For 15 crystals that contain tantalum, the elastic constant C33 and elastic constant C44 were obtained from SevenNet-0 calculations in SevenNet and are collected in the following table.

| crystal | C33 (GPa) | C44 (GPa) |
|---|---|---|
| TaAl2Ru (I-4m2) | 210.9 | 30.61 |
| TaAl5CuMo (P4/mmm) | 239.4 | 39.81 |
| TaNbN (P4/nmm) | 136.5 | 46.68 |
| TaW2Mo (P4/mmm) | 335.6 | 50.42 |
| Ta3Cr2WC6 (P3) | 390.1 | 54.06 |
| TaAlRu2 (P4/mmm) | 303.1 | 56.30 |
| TaSiC2 (P-4m2) | 209.6 | 58.04 |
| TaNbN (P3m1) | 432.4 | 68.02 |
| TaB2 (P6/mmm) | 434.1 | 68.21 |
| Ta3W2N5 (P-6m2) | 777.3 | 88.25 |
| TaMoN2 (P-3m1) | 810.7 | 99.37 |
| TaWMoP3 (P3m1) | 413.8 | 101.53 |
| Ta2NbN3 (P3) | 558.7 | 103.82 |
| Hf2Ti2TaN5 (R3m) | 354.1 | 145.47 |
| TiTaNbC3 (P-3m1) | 404.5 | 165.22 |

A higher elastic constant C44 is generally accompanied by a higher elastic constant C33, although the trend is not strict. A deviation is observed for Hf2Ti2TaN5 compared with TaB2. Its elastic constant C44 is higher (145.47 GPa against 68.21 GPa), but its elastic constant C33 (354.1 GPa) is lower than that of TaB2 (434.1 GPa). A further exception is found for TiTaNbC3 and Ta3W2N5. Although the elastic constant C44 of TiTaNbC3 is higher (165.22 GPa against 88.25 GPa), its elastic constant C33 is lower (404.5 GPa against 777.3 GPa). For the 3 crystals that contain aluminium, the elastic constant C44 averages 42.24 GPa, against 87.42 GPa for all other entries. The highest elastic constant C44 in the table is found for TiTaNbC3 (165.22 GPa), and the lowest for TaAl2Ru (30.61 GPa).